For this exercise we calculated the electron affinity and surface energy of 9 films with (001) faces that contain oxygen with PBEsol, using VASP, and collected the results in the table.

| crystal | crystal structure | film | electron affinity (eV) | surface energy (J/m²) |
|---|---|---|---|---|
| BaTeO3(001) | P2_1/m | 6.8 Å | 1.501 | 0.2 |
| LaTaO4(001) | P2_1/c | 11.5 Å | 1.837 | 0.9 |
| MgWO4(001) | P2/c | 4.9 Å | 3.362 | 1.0 |
| ZrO2(001) | I4_1/amd | 8.0 Å | 2.729 | 1.2 |
| LaLuO3(001) | Pnma | 5.8 Å | 2.278 | 1.2 |
| ZrHfO4(001) | P2/c | 10.6 Å | 2.640 | 1.3 |
| ZnSn2O5(001) | Cmcm | 15.4 Å | 5.736 | 1.7 |
| LuGaO3(001) | C2/m | 17.9 Å | 4.748 | 1.7 |
| SnO2(001) | P4_2/mnm | 4.8 Å | 5.719 | 2.2 |

No crystal in the table exceeds ZnSn2O5(001) in electron affinity (5.736 eV), and none falls below BaTeO3(001) (1.501 eV). In most cases, the crystal with the higher surface energy also has the larger electron affinity. The tendency does not hold for ZrHfO4(001) and MgWO4(001). The surface energy of ZrHfO4(001) is higher, 1.3 J/m² against 1.0 J/m², but its electron affinity, 2.640 eV, is smaller than that of MgWO4(001), 3.362 eV.